Sheets that contain selenium: effective hole mass and minimum direct gap

The table lists the effective hole mass and minimum direct gap of 7 sheets that contain selenium. All values were calculated with rev-vdW-DF2 in VASP 6.6.1. The structures were relaxed with a different method, PBE+D3(BJ), before these calculations.

```
crystal           form  hole mass (mₑ)  minimum direct gap (eV)
InSe          2 layers            1.83                      1.0
MoSeS     single layer            0.63                      1.7
WMoTeSe3  single layer            0.60                      1.3
W2SeS3    single layer            0.44                      1.8
Sn4Se5S3  single layer            0.34                      0.9
ZrSeS         3 layers            0.21                      1.1
HfSe2         2 layers            0.18                      1.4
```

W2SeS3 has the largest minimum direct gap in the table, 1.8 eV. The smallest minimum direct gap belongs to Sn4Se5S3, at 0.9 eV. The effective hole mass and the minimum direct gap show no clear relation in this table.